Point defects in crystals that contain potassium and their maximum gap near the Fermi level and maximum atomic spin moment

Below are 6 point defects in crystals that contain potassium. For each, the maximum gap near the Fermi level and maximum atomic spin moment are given. The values come from PBEsol calculations in GPAW. Before these calculations, the structures were relaxed with PBE.

| crystal | crystal structure | defect | max. gap near the Fermi level (eV) | max. spin moment of an atom (μB) |
|---|---|---|---|---|
| KBe2BO3F2 | R32 | B vacancy, cell of 35 atoms | 4.663 | 0.5 |
| K2PdBr4 | P4/mmm | Se-doped, cell of 28 atoms | 0.443 | 0.3 |
| KNbF6 | P4_2/mcm | Mo-doped, cell of 32 atoms | 3.881 | 0.8 |
| KFeS2 | C2/c | Se-doped, cell of 32 atoms | 0.503 | 2.7 |
| KAuCl4 | P2_1/c | Zn-doped, cell of 24 atoms | 2.390 | 0.1 |
| K2NaCl3 | P-3m1 | Pb-doped, cell of 24 atoms | 3.412 | 0.2 |

The maximum gap near the Fermi level ranges from 0.443 eV for Se-doped K2PdBr4 to 4.663 eV for the B vacancy in KBe2BO3F2. No consistent relation between the maximum gap near the Fermi level and the maximum atomic spin moment appears in this set.